### Calculated shear modulus, minimum optical phonon frequency, lattice parameter a and Debye temperature for crystals of space group I4mm that contain carbon

The values in the following table, the shear modulus, minimum optical phonon frequency, lattice parameter a and Debye temperature of 7 crystals of space group I4mm that contain carbon, were obtained from PET-MAD-S 1.6 calculations in UPET.

```
crystal     shear modulus (GPa)  min. optical phonon at Γ (cm⁻¹)  a (Å)  elastic Debye temperature (K)
Zr2Nb3C2N3               133.24                             89.7  3.198                          614.8
TaNbWC3                  128.45                             47.2  3.135                          480.2
TiTaNbC3                 172.12                            121.9  3.134                          646.1
ZrHf2C2N                 165.19                            114.8  3.275                          553.6
Zr4Hf3C2N5               141.45                             61.7  3.255                          547.7
Hf2NbC2N                 164.34                            109.6  3.210                          548.1
Hf2TiC2N                 173.89                            115.8  3.191                          587.5
```

At 173.89 GPa, the shear modulus of Hf2TiC2N is the highest in the table. At the other end stands TaNbWC3, whose shear modulus of 128.45 GPa is the lowest. On the whole, the minimum optical phonon frequency is higher where the shear modulus is higher, although the rule is not strict. Not every pair fits, however. Compared with Zr2Nb3C2N3, Zr4Hf3C2N5 has the higher shear modulus, 141.45 GPa against 133.24 GPa, and still its minimum optical phonon frequency of 61.7 cm⁻¹ is lower than the 89.7 cm⁻¹ of Zr2Nb3C2N3. Among the crystals, 4 contain hafnium. Their shear modulus averages 161.22 GPa, while that of the others averages 144.60 GPa.